## Calculated ionisation energy, minimum direct gap and electron affinity for films that contain iodine

Here are 11 films that contain iodine with their ionisation energy, minimum direct gap and electron affinity. The values were calculated with LDA, using GPAW 26.7.0. For the crystal structures, a relaxation with another method, PBEsol, was done first.

```
crystal	crystal structure	film	ionisation energy (eV)	minimum direct gap (eV)	electron affinity (eV)
LiI(110)	–	10 Å, Li at the surface	5.9	3.442	2.4
Na3I2Br(11-20)	P-6m2	8.6 Å	6.4	3.435	3.0
Na4H2ICl(11-20)	–	7 Å, I at the surface	5.5	3.267	2.3
Na2Li3I5(110)	–	10 Å, Na at the surface	5.3	3.062	2.2
CsTlICl(110)	P4mm	13.7 Å	5.1	2.760	2.3
K2Tl3I5(110)	–	15 Å, K at the surface	5.0	2.205	3.2
Rb2Tl3I5(110)	–	15 Å, Rb at the surface	4.7	2.192	2.9
Li3Ag2I5(110)	–	10 Å, Ag at the surface	6.1	1.589	4.5
InI(010)	Cmcm	12.5 Å	4.8	1.512	3.4
Cd2PI(11-20)	R3m	6.5 Å	5.6	1.502	4.1
In2Tl3I5(110)	–	15 Å, In at the surface	5.2	1.280	4.2
```

LiI(110) has the largest minimum direct gap in the table, at 3.442 eV. The smallest minimum direct gap belongs to In2Tl3I5(110), at 1.280 eV. On the whole, the electron affinity goes down as the minimum direct gap goes up: where the minimum direct gap is larger, the electron affinity is mostly smaller. An example that does not fit is LiI(110), whose minimum direct gap of 3.442 eV is larger than the 3.062 eV of Na2Li3I5(110), while its electron affinity, at 2.4 eV, is larger than the 2.2 eV of Na2Li3I5(110). Averaged over the 3 crystals that contain sodium, the minimum direct gap is 3.255 eV. For the remaining crystals the mean is 2.060 eV.